**Calculated formation energy and effective electron mass for crystals that contain sulfur**

This section looks at 15 crystals that contain sulfur. For each of them, the formation energy and effective electron mass were calculated with PBE+D3(BJ), using the unnamed plane-wave code.

```
crystal	formation energy (eV/atom)	electron mass (mₑ)
Hg3AsSe3SI (P6_3mc)	-0.23	0.2
SiSnS4 (P-4m2)	-0.51	0.2
Al2GaIn3Se3S3 (Cm)	-0.61	0.2
Sn4Se3S5 (Cm)	-0.47	0.3
ZrHf2PtS8 (P-1)	-1.30	0.5
NbInS4 (I-4)	-0.67	0.6
ZrSeS (P3m1)	-1.51	0.5
ZrPtS4 (C2/m)	-0.99	0.9
Al3Ga5Te2Se3S3 (P3m1)	-0.57	0.5
Bi4S3O3 (C2)	-0.78	0.3
Sn3Se2S4 (P-1)	-0.48	0.4
Sb2TeSeS (R3m)	-0.21	0.2
ZrSnSe2S2 (P3m1)	-0.97	0.4
ZrPtS4 (P-1)	-1.01	0.9
AlGa3In4Se6S2 (P3m1)	-0.54	0.1
```

As a rough trend, the effective electron mass is smaller for crystals whose formation energy is higher. An exception is Sn3Se2S4: its formation energy is higher than that of Al2GaIn3Se3S3 (-0.48 eV/atom against -0.61 eV/atom), yet its effective electron mass is larger (0.4 mₑ against 0.2 mₑ). If the table is split, the 5 crystals that contain zirconium give a mean formation energy of -1.16 eV/atom, and the remaining crystals give -0.51 eV/atom. Among these crystals, the formation energy is highest for Sb2TeSeS (-0.21 eV/atom) and lowest for ZrSeS (-1.51 eV/atom). Whether all of these crystals can be made is not something these calculations can show. Some of them exist only on paper.